## Calculated density and volume per atom for crystals of space group R-3m

For 9 crystals of space group R-3m, the density and volume per atom were calculated with MACE-MPA-0, using MACE, and are collected in the following table.

\begin{tabular}{lrr}
\hline
crystal & density (g/cm³) & volume per atom (Å³) \\
\hline
Hf3TiN4 & 11.9 & 11.2 \\
ZrWN2 & 11.3 & 11.2 \\
Ta2Nb2MoC5 & 10.5 & 11.1 \\
Ag & 9.9 & 18.0 \\
MnNi & 8.3 & 11.4 \\
Sn2Pb3S5 & 6.4 & 26.3 \\
CoNiSi4 & 4.8 & 13.1 \\
CaZnO2 & 4.7 & 12.0 \\
K4NaCl5 & 1.9 & 30.7 \\
\hline
\end{tabular}

A tendency can be seen for the volume per atom to be smaller where the density is higher. Against this tendency, Ag has a higher density than CaZnO2 (9.9 g/cm³ against 4.7 g/cm³) and still a larger volume per atom (18.0 Å³ against 12.0 Å³). Although Ag has the larger volume per atom, it is the denser of the two because its atoms are heavier on average, at 107.9 u against 34.4 u for CaZnO2. Density is the mean atomic mass divided by the volume per atom, so the heavier atoms outweigh the extra volume. Of all crystals listed, K4NaCl5 has the largest volume per atom, at 30.7 Å³, and Ta2Nb2MoC5 the smallest, at 11.1 Å³.